Crystals with the cubic perovskite structure: density and mean nearest-neighbour distance

For 12 crystals with the cubic perovskite structure, the density and mean nearest-neighbour distance were calculated with r2SCAN+D3(BJ), using GPAW, and are collected in the table that follows.

```
crystal  density (g/cm³)  mean nearest-neighbour distance (Å)
LaAlO3               6.6                                 2.05
KMgF3                3.2                                 2.15
RbMgF3               4.2                                 2.19
CsMgF3               4.9                                 2.26
RbCdF3               5.0                                 2.38
CsPbCl3              4.2                                 3.05
CsCaBr3              3.7                                 3.07
KGeI3                4.1                                 3.18
RbGeI3               4.4                                 3.19
CsPbBr3              4.7                                 3.19
CsGeI3               4.7                                 3.20
CsPbI3               4.8                                 3.40
```

Of the crystals in the table, CsPbI3 has the largest mean nearest-neighbour distance, at 3.40 Å, and LaAlO3 the smallest, at 2.05 Å. No consistent connection between the mean nearest-neighbour distance and the density can be discerned in these data. The mean nearest-neighbour distance increases steadily along KMgF3 2.15 Å, RbMgF3 2.19 Å, CsMgF3 2.26 Å, where one element is replaced by the next one down its group.